Work function and density of states near the Fermi level for a set of films with (110) faces

The table below lists the calculated work function and density of states near the Fermi level of 12 films with (110) faces. All values were obtained with optB86b-vdW in VASP. Before these calculations, all structures were relaxed with PBEsol.

```
crystal,crystal structure,film,work function (eV),DOS within 0.2 eV of the Fermi level (states/eV per atom)
AlNi(110),CsCl type,8.1 Å,4.9,0.5
InPd(110),CsCl type,13.8 Å,4.7,0.4
Ti2TaAl3(110),Pmmm,4.6 Å,4.7,1.4
Al2Pt(110),antifluorite,8.3 Å,4.6,0.4
ZnAl2GaPd2(110),–,"8 Å, Ga at the surface",4.6,0.4
ZnAl2AgPd2(110),–,"8 Å, Ag at the surface",4.5,0.4
Ru(110),fcc,8.0 Å,4.5,1.2
TiWSi2Ge2(110),F222,8.2 Å,4.4,0.6
MgAu(110),CsCl type,13.8 Å,4.3,0.3
NbWC2(110),P4/mmm,6.6 Å,4.3,0.6
Li2MgTl(110),Heusler,9.4 Å,3.6,0.4
Hf(110),fcc,14.0 Å,3.5,1.4
```

The work function does not follow the density of states near the Fermi level in any evident way for this set of crystals. Among these crystals, AlNi(110) has the largest work function (4.9 eV), while Hf(110) has the smallest (3.5 eV).